# Results: degree of spin polarisation near the Fermi level and Fermi velocity for crystals of space group P3m1

I used FLEUR with LDA to calculate the degree of spin polarisation near the Fermi level and Fermi velocity of the 7 crystals of space group P3m1 in this table. The geometries come from an earlier relaxation with r2SCAN. Unlike the other columns, the mean atomic mass follows directly from the formula.

\begin{tabular}{lrrr}
\hline
crystal & degree of spin polarisation (\%) & mean Fermi velocity (×10⁵ m/s) & mean atomic mass (u) \\
\hline
NiPt2Rh & 18 & 2.55 & 137.9 \\
CoNiMo2 & 8 & 2.92 & 77.4 \\
CoNiPt2 & 65 & 3.07 & 126.9 \\
CoRuMo2 & 9 & 3.19 & 88.0 \\
CoPtMo2 & 6 & 3.25 & 111.5 \\
CoIrMo2 & 17 & 3.42 & 110.8 \\
FeNiPt2 & 32 & 3.49 & 126.2 \\
\hline
\end{tabular}

As a rule in this table, a higher degree of spin polarisation near the Fermi level goes together with a higher mean atomic mass. One pair that does not fit is CoRuMo2 (degree of spin polarisation near the Fermi level 9 %, mean atomic mass 88.0 u) and CoPtMo2 (degree of spin polarisation near the Fermi level 6 %, mean atomic mass 111.5 u). The degree of spin polarisation near the Fermi level of CoRuMo2 is higher, and still its mean atomic mass is lower. The degree of spin polarisation near the Fermi level ranges from 6 % for CoPtMo2 to 65 % for CoNiPt2.